**Computed effective electron mass and mean nearest-neighbour distance across crystals of space group I4/mcm**

For 13 crystals of space group I4/mcm, the effective electron mass and mean nearest-neighbour distance were calculated with r2SCAN using VASP 6.6.1, and the results are given below.

```
crystal   electron mass (mₑ)  mean nearest-neighbour distance (Å)
KClF4                   1.61                               1.9633
GaInO3                  0.18                               1.9896
ScAlO3                  1.17                               1.9097
GaTlS2                  0.32                               2.5087
AlGaS2                  0.28                               2.4335
CdPbSe2                 0.24                               2.8443
LiInSe2                 0.23                               2.7655
BaTe2                   0.39                               3.0673
Cs3CdBr5                0.49                               3.0850
AlGaSe2                 0.31                               2.5749
AlBiO3                  0.24                               2.0128
MgPbSe2                 0.23                               2.7702
AlGaTe2                 0.47                               2.8190
```

The data give no sign of a clear connection between effective electron mass and mean nearest-neighbour distance. Down one group, with everything else unchanged, the effective electron mass rises throughout: AlGaS2 0.28 mₑ, AlGaSe2 0.31 mₑ, AlGaTe2 0.47 mₑ.